## Calculated ionisation energy, mean nearest-neighbour distance and band gap for films that contain nitrogen

The following table gives calculated values of ionisation energy, mean nearest-neighbour distance and band gap for 12 films that contain nitrogen. All calculations used PBEsol and were run in VASP.

| crystal | crystal structure | film | ionisation energy (eV) | mean nearest-neighbour distance (Å) | band gap (eV) |
|---|---|---|---|---|---|
| Si3N4(0001) | – | 7 Å, N at the surface | 5.8 | 1.68 | 1.9 |
| LaCN2Cl(010) | P2_1/m | 6.0 Å | 5.7 | 1.77 | 2.9 |
| K4C4S3N4O(010) | – | 13 Å, O at the surface | 5.7 | 1.70 | 4.3 |
| Ga2PN(100) | Pmn2_1 | 3.5 Å | 5.7 | 1.95 | 2.6 |
| GaAlN2(010) | Cm | 4.7 Å | 5.5 | 1.84 | 1.6 |
| CaCd2C3N6(010) | C2/m | 5.3 Å | 5.3 | 1.48 | 2.5 |
| InAlN2(11-20) | R3m | 8.2 Å | 5.2 | 1.92 | 0.8 |
| Ga2AsN(010) | Cm | 16.0 Å | 5.2 | 2.06 | 1.0 |
| Al3AsPN(010) | Imm2 | 3.7 Å | 5.0 | 2.09 | 1.2 |
| Ti2N2O(110) | Cmc2_1 | 10.3 Å | 4.7 | 1.82 | 2.1 |
| Y2AlInN4(11-20) | P3m1 | 9.0 Å | 3.8 | 2.04 | 1.1 |
| Sc3AlN4(100) | I4/mmm | 6.6 Å | 3.7 | 2.11 | 0.5 |

Crystals with a larger band gap tend to have a higher ionisation energy as well. Compare Ti2N2O(110) and InAlN2(11-20): the band gap is 2.1 eV for Ti2N2O(110) and 0.8 eV for InAlN2(11-20), so Ti2N2O(110) has the larger band gap. Its ionisation energy, however, is lower: 4.7 eV against 5.2 eV.